**Table of densities of states near the Fermi level, crystals of two elements**

Set: 12 crystals of two elements. Quantities: densities of states near the Fermi level. Source: LAK calculations in VASP 6.6.1. Structures come from an earlier relaxation with r2SCAN. The column of mean atomic mass needs no calculation. The formula fixes it.

| crystal | structure | DOS within 0.2 eV of the Fermi level (states/eV per atom) | mean atomic mass (u) |
|---|---|---|---|
| Au3Pd | Pmmn | 0.267 | 174.33 |
| AuSn4 | Ccce | 0.381 | 134.36 |
| W3Mo5 | C2 | 0.468 | 128.91 |
| Nb5Te4 | I4/m | 0.555 | 108.33 |
| Pd4Se | P-42_1c | 0.456 | 100.93 |
| CaSn3 | Cu3Au type | 0.269 | 99.05 |
| V3Pt | Pm-3n | 1.303 | 86.98 |
| Si7Pb3 | I-4m2 | 0.312 | 81.82 |
| HfSi2 | Fddd | 0.276 | 78.22 |
| InCo2 | P6_3/mmc | 0.674 | 77.56 |
| YNi2 | cubic Laves | 0.486 | 68.76 |
| AlCu | P-1 | 0.199 | 45.26 |

The density of states near the Fermi level spans from 0.199 states/eV per atom for AlCu to 1.303 states/eV per atom for V3Pt. No clear trend links the density of states near the Fermi level to the mean atomic mass here.